Computed gap between filled and empty levels, defect formation energy and outward shift of the neighbours for a set of point defects in crystals that contain oxygen

Each of the 14 point defects in crystals that contain oxygen in the table has its gap between filled and empty levels, defect formation energy and outward shift of the neighbours from a calculation with PBE, run in VASP.

```
crystal    crystal structure                                                                defect  gap between filled and empty levels (eV)  defect formation energy (eV)  mean outward shift of neighbours (Å)
ZrTiPb2O6               P4mm                                   Ti-on-Pb antisite, cell of 30 atoms                                      0.28                        -1.161                                -0.168
ZrHf2TiO8              I-42m                                   Zr-on-Hf antisite, cell of 24 atoms                                      3.34                         0.274                                 0.014
Ag2PdO2                 Immm                                   Ag-on-Pd antisite, cell of 35 atoms                                      0.00                         0.781                                 0.300
AlInCu2O4              P-3m1                                          Cu vacancy, cell of 31 atoms                                      0.00                         1.085                                 0.072
LaZnPO                  Pmmn  P vacancy, +0.5% biaxial strain in the (100) plane, cell of 31 atoms                                      0.00                         2.215                                -0.171
ZnCdO2                    Cm                             O vacancy (site 4 of 6), cell of 35 atoms                                      0.94                         2.841                                -0.054
GaInCdO4                Imma             O vacancy (next to 1 Cd, 1 Ga and 2 In), cell of 27 atoms                                      0.40                         3.347                                -0.100
AlInO3                    Cm                     In-on-Al antisite (4-fold site), cell of 30 atoms                                      1.53                         3.587                                 0.239
GeSnO4                I4_1md                   O vacancy (next to 2 Ge and 1 Sn), cell of 35 atoms                                      0.62                         3.697                                -0.003
HfGeO4                I4_1/a                                           O vacancy, cell of 23 atoms                                      2.86                         3.832                                -0.346
Ba2TiPbO6              Fm-3m                                   Pb-on-Ba antisite, cell of 30 atoms                                      1.29                         4.125                                 0.012
Si3GeO8                 Pmmm                             O vacancy (site 3 of 4), cell of 35 atoms                                      3.18                         4.509                                -0.187
Zr2HfSiO8               Cmm2                             O vacancy (site 2 of 4), cell of 23 atoms                                      0.20                         6.405                                -0.040
BaTiO3                  P4mm                                          Ti vacancy, cell of 29 atoms                                      0.00                        13.819                                 0.232
```

For these crystals, the gap between filled and empty levels and the defect formation energy appear unrelated. The highest defect formation energy belongs to the Ti vacancy in BaTiO3 (13.819 eV), the lowest defect formation energy to the Ti-on-Pb antisite in ZrTiPb2O6 (-1.161 eV).